**Maximum zone-centre phonon frequency without LO shift, mean nearest-neighbour distance and density for a set of crystals that contain hafnium**

The table below lists the maximum zone-centre phonon frequency without LO shift, mean nearest-neighbour distance and density of 19 crystals that contain hafnium, calculated with PBEsol in VASP 6.6.1. Unlike the other columns, the mean atomic mass is not obtained from the calculations but from the composition.

```
crystal,structure,"max. phonon at Γ, no LO shift (cm⁻¹)",mean atomic mass (u),mean nearest-neighbour distance (Å),density (g/cm³)
HfBN2Cl,I-4m2,1647.8,50.55,1.78,6.3
HfSiO4,P4/nbm,904.4,45.10,1.76,7.9
HfSiGe2O8,Cmmm,853.3,39.99,1.86,6.8
HfTiO4,P-42_1m,800.6,48.39,1.97,7.1
HfTiGe2O8,C2/m,798.2,41.63,1.93,6.6
HfGeO4,P-4m2,733.9,52.52,1.94,8.4
HfV2C3,P-3m1,684.6,52.73,2.12,8.9
Hf3SnO8,P-4m2,682.4,65.18,2.05,9.8
HfZnO3,R-3,661.5,58.37,2.03,8.5
HfSnO4,P4/mmm,660.9,60.20,2.19,9.3
ZrHfSO3,Pmm2,612.3,58.30,2.09,6.5
HfNF,half-Heusler,549.5,70.50,2.21,10.6
Zr2Hf3N5,Immm,543.7,78.80,2.24,11.4
ZrHf3N4,C2/m,534.8,85.34,2.24,12.4
ZrHf2TiS8,P-42m,384.0,62.71,2.45,5.4
HfSeO,half-Heusler,253.8,91.15,2.55,8.9
HfSe2,Pca2_1,236.2,112.14,2.62,8.4
HfVFe2,Heusler,221.4,85.28,2.57,10.8
HfPt2Sn,Heusler,142.0,171.84,2.84,16.1
```

A larger mean nearest-neighbour distance generally goes together with a lower maximum zone-centre phonon frequency without LO shift in this table. HfV2C3 and HfZnO3 run against this tendency. HfV2C3 has the larger mean nearest-neighbour distance of the two (2.12 Å against 2.03 Å), yet its maximum zone-centre phonon frequency without LO shift is higher (684.6 cm⁻¹ against 661.5 cm⁻¹). The highest maximum zone-centre phonon frequency without LO shift in the table belongs to HfBN2Cl, at 1647.8 cm⁻¹. The lowest belongs to HfPt2Sn, at 142.0 cm⁻¹.